The following table contains the change in volume per atom and distance to the site's neighbours of 11 point defects in crystals that contain gallium. All values are calculated, using SevenNet-l3i5 in SevenNet.

| crystal | crystal structure | defect | change in volume (%) | mean distance to neighbours (Å) |
|---|---|---|---|---|
| Ga7Te10 | R32 | Sn-doped, cell of 34 atoms | 1.75 | 2.858 |
| GaInAsP | Cm | 12.5% Te | 1.70 | 2.745 |
| Al3Ga2SbAs4 | R3m | Mg-doped, cell of 30 atoms | 0.89 | 2.657 |
| Al4Ga3P7 | R3m | Pb-doped, cell of 42 atoms | 1.79 | 2.634 |
| Ga2SbAs | Pmm2 | S-doped, cell of 24 atoms | -0.40 | 2.530 |
| GaIn2P3 | P3m1 | Ge-doped, cell of 24 atoms | -1.95 | 2.397 |
| Y2GaInN4 | P-42m | Cd-doped, cell of 32 atoms | 0.30 | 2.346 |
| GaIn2N3 | P3m1 | 25% Pb | 2.96 | 2.280 |
| YScGa4N6 | Cm | 25% Zn | 2.07 | 2.042 |
| Ga3AlN4 | P3m1 | 12.5% C | 1.64 | 1.996 |
| GaPO4 | I-4 | As-doped, cell of 30 atoms | 1.74 | 1.714 |

Comparing the change in volume per atom with the distance to the site's neighbours across the table reveals no clear pattern. Of the crystals in the table, 3 contain arsenic. Their mean distance to the site's neighbours is 2.644 Å, while that of the other crystals is 2.283 Å. Although the change in volume per atom is almost identical for Sn-doped Ga7Te10 and As-doped GaPO4, at 1.75 % and 1.74 %, their distance to the site's neighbours differs markedly: 2.858 Å against 1.714 Å.